Formation energy and net spin moment per atom for crystals of space group R3m

The values in the table are not measured but calculated: formation energy and net spin moment per atom for 16 crystals of space group R3m, obtained with PBE in VASP.

<table>
<tr><th>crystal</th><th>formation energy (eV/atom)</th><th>net moment per atom (μB)</th></tr>
<tr><td>Co4SnP10</td><td>−0.09</td><td>0.000</td></tr>
<tr><td>Cd3NiCuP10</td><td>−0.12</td><td>0.000</td></tr>
<tr><td>Fe2CoPd</td><td>0.08</td><td>1.876</td></tr>
<tr><td>Y16Mg3AlNi4</td><td>−0.24</td><td>0.000</td></tr>
<tr><td>Mn2CrFe3Ge2</td><td>−0.09</td><td>0.138</td></tr>
<tr><td>ZrV4Ni5Sn5</td><td>−0.17</td><td>0.263</td></tr>
<tr><td>Hf6Mn16Si6Ge</td><td>−0.45</td><td>0.295</td></tr>
<tr><td>K2ReBr3Cl3</td><td>−1.18</td><td>0.333</td></tr>
<tr><td>Co3Cu3Sn2</td><td>0.13</td><td>0.408</td></tr>
<tr><td>Ni2Hg3P10</td><td>−0.03</td><td>0.000</td></tr>
<tr><td>Al3Fe3Te4O4</td><td>−0.67</td><td>0.702</td></tr>
<tr><td>V3MnAg2O8</td><td>−1.66</td><td>0.571</td></tr>
<tr><td>Mg16Al12Ni</td><td>−0.03</td><td>0.000</td></tr>
<tr><td>GaFeAs2O6</td><td>−1.29</td><td>0.500</td></tr>
<tr><td>LiFe6SiGe3</td><td>−0.20</td><td>0.885</td></tr>
<tr><td>Co2Ni3Cu2</td><td>0.03</td><td>0.723</td></tr>
</table>

A mean net spin moment per atom of 0.820 μB is found for the 5 crystals that contain iron, and one of 0.236 μB for the rest. If we sort the crystals by formation energy, the net spin moment per atom goes up and down without a clear pattern.